Crystals of space group P2/m, calculated effective hole mass, band gap, mean nearest-neighbour distance and formation energy

Entries: 13 crystals of space group P2/m. For each, effective hole mass, band gap, mean nearest-neighbour distance and formation energy as calculated with r2SCAN (unnamed code).

| crystal | hole mass (mₑ) | band gap (eV) | mean nearest-neighbour distance (Å) | formation energy (eV/atom) |
|---|---|---|---|---|
| MgSnPb2Te4 | 0.07 | 0.307 | 3.116 | −0.55 |
| NaScZn4P4 | 0.23 | 0.314 | 2.454 | −0.66 |
| Li2YSbTe2Se2 | 0.27 | 0.894 | 2.886 | −1.13 |
| Li2YSbTe4 | 0.24 | 1.119 | 3.059 | −1.02 |
| Sc4Ga3InN8 | 0.58 | 1.215 | 2.118 | −1.08 |
| La4N3F3 | 1.56 | 1.287 | 2.434 | −2.62 |
| Mg3Zn3N4 | 0.44 | 1.334 | 1.965 | −0.44 |
| Li2YSbSe4 | 0.30 | 1.371 | 2.842 | −1.33 |
| SiGeSn2O8 | 1.41 | 2.341 | 1.876 | −2.01 |
| ZrTi3O8 | 2.10 | 2.365 | 1.972 | −3.38 |
| Si2GeSnO8 | 1.33 | 3.402 | 1.818 | −2.26 |
| ZrHf3O8 | 2.03 | 4.335 | 2.088 | −3.74 |
| Si3GeO8 | 1.26 | 4.887 | 1.785 | −2.59 |

The largest effective hole mass belongs to ZrTi3O8 (2.10 mₑ) and the smallest to MgSnPb2Te4 (0.07 mₑ). In most rows a larger effective hole mass goes with a lower formation energy. Mg3Zn3N4 vs Li2YSbTe4: the effective hole mass of Mg3Zn3N4 is larger (0.44 mₑ vs 0.24 mₑ), its formation energy higher (−0.44 eV/atom vs −1.02 eV/atom). Contrary to the trend.